### Computed volume per atom, bulk modulus and density of elemental crystals

We calculated volume per atom, bulk modulus and density for 14 elemental crystals. The runs used r2SCAN+D3(BJ) in GPAW 26.7.0. Results are in the table.

```json
[
  {"crystal": "Li", "structure": "fcc", "volume per atom (Å³)": 20.135, "bulk modulus (GPa)": 14, "density (g/cm³)": 0.6},
  {"crystal": "Li", "structure": "bcc", "volume per atom (Å³)": 20.220, "bulk modulus (GPa)": 14, "density (g/cm³)": 0.6},
  {"crystal": "Cd", "structure": "hcp", "volume per atom (Å³)": 20.927, "bulk modulus (GPa)": 55, "density (g/cm³)": 8.9},
  {"crystal": "As", "structure": "R-3m", "volume per atom (Å³)": 21.583, "bulk modulus (GPa)": 44, "density (g/cm³)": 5.8},
  {"crystal": "Se", "structure": "Pm-3m", "volume per atom (Å³)": 21.795, "bulk modulus (GPa)": 82, "density (g/cm³)": 6.0},
  {"crystal": "Mg", "structure": "bcc", "volume per atom (Å³)": 21.948, "bulk modulus (GPa)": 41, "density (g/cm³)": 1.8},
  {"crystal": "Se", "structure": "R-3", "volume per atom (Å³)": 26.890, "bulk modulus (GPa)": 16, "density (g/cm³)": 4.9},
  {"crystal": "Tl", "structure": "bcc", "volume per atom (Å³)": 29.076, "bulk modulus (GPa)": 35, "density (g/cm³)": 11.7},
  {"crystal": "Tl", "structure": "hcp", "volume per atom (Å³)": 29.110, "bulk modulus (GPa)": 35, "density (g/cm³)": 11.7},
  {"crystal": "Te", "structure": "Pm-3m", "volume per atom (Å³)": 31.546, "bulk modulus (GPa)": 57, "density (g/cm³)": 6.7},
  {"crystal": "Te", "structure": "P3_121", "volume per atom (Å³)": 33.806, "bulk modulus (GPa)": 23, "density (g/cm³)": 6.3},
  {"crystal": "Na", "structure": "bcc", "volume per atom (Å³)": 36.239, "bulk modulus (GPa)": 8, "density (g/cm³)": 1.1},
  {"crystal": "Ca", "structure": "fcc", "volume per atom (Å³)": 42.157, "bulk modulus (GPa)": 19, "density (g/cm³)": 1.6},
  {"crystal": "Sr", "structure": "fcc", "volume per atom (Å³)": 55.298, "bulk modulus (GPa)": 13, "density (g/cm³)": 2.6}
]
```

- The trend is positive. Crystals whose bulk modulus is higher usually show a higher density.
- Se (Pm-3m) and Tl (bcc) go against this. Se (Pm-3m) has the higher bulk modulus (82 GPa against 35 GPa), yet its density is lower: 6.0 g/cm³ against 11.7 g/cm³.
- Compare also Mg with Te (P3_121). The bulk modulus is higher for Mg (41 GPa) than for Te (P3_121) (23 GPa). The density does not follow. It is lower for Mg (1.8 g/cm³) than for Te (P3_121) (6.3 g/cm³).
- Se (Pm-3m) has the highest bulk modulus in the table, at 82 GPa. Na has the lowest, at 8 GPa.